This table collects calculated values of elastic constant C13, Debye temperature and formation energy for 12 crystals that contain scandium. The calculations used MACE-MPA-0 as implemented in MACE 0.3.16. Unlike the other columns, the mean atomic mass requires no calculation beyond the formula.

```
crystal             C13 (GPa)  elastic Debye temperature (K)  mean atomic mass (u)  formation energy (eV/atom)
YScIn2O6 (R3)          102.01                            461                  45.9                       -2.68
La2ScAlO6 (R-3)        100.18                            491                  44.6                       -3.56
ScAl3Cd2O8 (R-3m)       99.68                            533                  34.2                       -2.65
YScO3 (R-3)             90.89                            549                  36.4                       -3.66
Sc5GaN6 (P-3m1)         84.39                            796                  31.5                       -1.64
ScPb2AsO6 (P4/mmm)      81.49                            404                  63.0                       -1.80
ScGa3In2N6 (P31m)       67.15                            425                  47.3                       -0.47
ScZrAg6 (P-6m2)         57.18                            240                  97.9                       -0.09
ScZn5 (P6/mmm)          48.10                            374                  62.0                       -0.21
ScAl2GaSe6 (R3)         42.19                            272                  64.2                       -0.87
ScInS2 (R3m)            19.71                            268                  56.0                       -1.30
NaScPBr (R3m)           17.12                            294                  44.7                       -1.31
```

Where the elastic constant C13 is higher, the Debye temperature is usually higher too. YScIn2O6 and Sc5GaN6 form an exception. The elastic constant C13 of YScIn2O6 (102.01 GPa) is higher than that of Sc5GaN6 (84.39 GPa). Even so, the Debye temperature of YScIn2O6 (461 K) is lower than that of Sc5GaN6 (796 K). Of the crystals in the table, 5 contain oxygen. Their elastic constant C13 averages 94.85 GPa, against 47.98 GPa for the others. The elastic constant C13 ranges from 17.12 GPa for NaScPBr to 102.01 GPa for YScIn2O6.